Crystals that contain bismuth compared by volume per atom, effective electron mass and formation energy

The volume per atom, effective electron mass and formation energy listed here for 8 crystals that contain bismuth are calculated values (HSE06, the unnamed code).

\begin{tabular}{lrrrr}
\hline
crystal & structure & volume per atom (Å³) & electron mass (mₑ) & formation energy (eV/atom) \\
\hline
Ba2Na4SrCaBi4 & C2/m & 34.1 & 0.1 & -0.822 \\
ZnBiAsSe & R3m & 30.1 & 0.1 & -0.332 \\
YBiSeO2 & Cmcm & 17.9 & 0.6 & -2.079 \\
CuBiO2 & R-3m & 17.2 & 0.4 & -0.791 \\
Sr2ScBiO6 & R-3 & 13.7 & 0.6 & -2.481 \\
MgBi2O6 & C2/m & 13.6 & 0.3 & -1.010 \\
Ca2ScBiO6 & R-3 & 13.1 & 0.7 & -2.468 \\
LuBiO4 & I4\_1/a & 12.7 & 0.3 & -1.979 \\
\hline
\end{tabular}

On the whole, the effective electron mass is smaller for crystals whose formation energy is higher. The tendency fails for CuBiO2 compared with MgBi2O6. Its formation energy is higher (-0.791 eV/atom against -1.010 eV/atom), but its effective electron mass is larger (0.4 mₑ against 0.3 mₑ).